Films that contain cadmium compared by ionisation energy and surface energy

The table below lists the calculated ionisation energy and surface energy of 12 films that contain cadmium. All values were obtained with r2SCAN in GPAW 26.7.0.

| crystal | crystal structure | film | ionisation energy (eV) | surface energy (J/m²) |
|---|---|---|---|---|
| CdZnS2(11-20) | R3m | 5.9 Å | 6.17 | 0.48 |
| Cd5Se2S3(010) | Cm | 8.4 Å | 6.14 | 0.41 |
| CdSe(110) | zinc blende | 6.5 Å | 5.87 | 0.39 |
| ZnCdTeSe(11-20) | R3m | 4.3 Å | 5.81 | 0.28 |
| CdSnP2(110) | I-42d | 4.2 Å | 5.76 | 0.59 |
| Cd3Te2Se(010) | Imm2 | 6.7 Å | 5.66 | 0.30 |
| Cd2HgTe2Se(11-20) | P3m1 | 9.0 Å | 5.55 | 0.22 |
| CdPbSe2(10-10) | P6_3mc | 11.0 Å | 5.53 | 0.20 |
| ZnCd2Te2Se(010) | Imm2 | 4.4 Å | 5.46 | 0.26 |
| Cd2HgTe2S(010) | Imm2 | 8.9 Å | 5.44 | 0.23 |
| CdBiS2Br(100) | C2/m | 19.9 Å | 5.25 | 0.39 |
| CdSnAs2(110) | I-42d | 6.5 Å | 5.21 | 0.59 |

Among these crystals, CdZnS2(11-20) has the highest ionisation energy (6.17 eV), while CdSnAs2(110) has the lowest (5.21 eV). In this table, the ionisation energy and the surface energy show no clear relation to each other.